Calculated transverse speed of sound and bulk modulus for crystals that contain oxygen

I ran 6 crystals that contain oxygen through MACE at the MACE-MPA-0+D3(BJ) level. The table gives their transverse speed of sound and bulk modulus.

```
crystal           transverse speed of sound (km/s)  bulk modulus (GPa)
HfGeO4 (Pmn2_1)                              3.600              205.03
LiAuO (I4/mmm)                               1.827               79.55
Ga8GeSnO16 (P-1)                             3.481              146.51
MgZn2Sn3O6 (Pm)                              2.140               67.50
Li2TaNbO6 (R3)                               3.571              119.10
LaLuTa2O8 (C2)                               2.765              153.72
```

Transverse speed of sound and bulk modulus tend to go together. Where the transverse speed of sound is higher, the bulk modulus is usually higher too. LaLuTa2O8 and Li2TaNbO6 are a counterexample. With 3.571 km/s against 2.765 km/s, Li2TaNbO6 has the higher transverse speed of sound. But its bulk modulus is lower: 119.10 GPa, against 153.72 GPa for LaLuTa2O8. The transverse speed of sound is almost equal for HfGeO4 (3.600 km/s) and Li2TaNbO6 (3.571 km/s). The bulk modulus is not. It is 205.03 GPa for HfGeO4 and 119.10 GPa for Li2TaNbO6. The highest transverse speed of sound in the table belongs to HfGeO4 (3.600 km/s). The lowest belongs to LiAuO (1.827 km/s).